# Calculated formation energy, minimum optical phonon frequency, volume per atom and maximum zone-centre phonon frequency without LO shift of crystals of four elements

For 8 crystals of four elements, the formation energy, minimum optical phonon frequency, volume per atom and maximum zone-centre phonon frequency without LO shift were calculated with MACE-MPA-0, using MACE 0.3.16, and the results are collected in the table.

| crystal | structure | formation energy (eV/atom) | min. optical phonon at Γ (cm⁻¹) | volume per atom (Å³) | max. phonon at Γ, no LO shift (cm⁻¹) |
|---|---|---|---|---|---|
| Na2Bi2Te3Se | Imm2 | -0.55 | -87.60 | 31.7 | 153.78 |
| TaReTe2S2 | Imm2 | -0.57 | 61.93 | 23.3 | 369.26 |
| ZrTi2PtSi4 | Pm | -0.65 | 73.71 | 15.4 | 379.82 |
| Sc2AlGaSe6 | R3 | -1.15 | 67.01 | 23.6 | 280.47 |
| Zr2HfTiN2 | Amm2 | -1.25 | 31.04 | 15.1 | 500.96 |
| ZrTi2MoN4 | P4/mmm | -1.36 | 95.66 | 10.6 | 509.11 |
| La2ZrPbO6 | R32 | -2.81 | -248.46 | 17.3 | 680.70 |
| La2YAl3O9 | Cmmm | -3.42 | -79.45 | 10.8 | 733.39 |

The maximum zone-centre phonon frequency without LO shift and the volume per atom move mostly in opposite directions: a higher maximum zone-centre phonon frequency without LO shift usually goes with a smaller volume per atom. La2ZrPbO6 and Zr2HfTiN2 go against this tendency: La2ZrPbO6 has the higher maximum zone-centre phonon frequency without LO shift (680.70 cm⁻¹ against 500.96 cm⁻¹), yet its volume per atom is larger, 17.3 Å³ against 15.1 Å³. Splitting the table into the 4 crystals that contain zirconium and the rest gives mean volume per atom values of 14.6 Å³ and 22.4 Å³. A remark on reading the table: imaginary phonon frequencies are written as negative numbers. If one occurs, the structure cannot be stable in this form.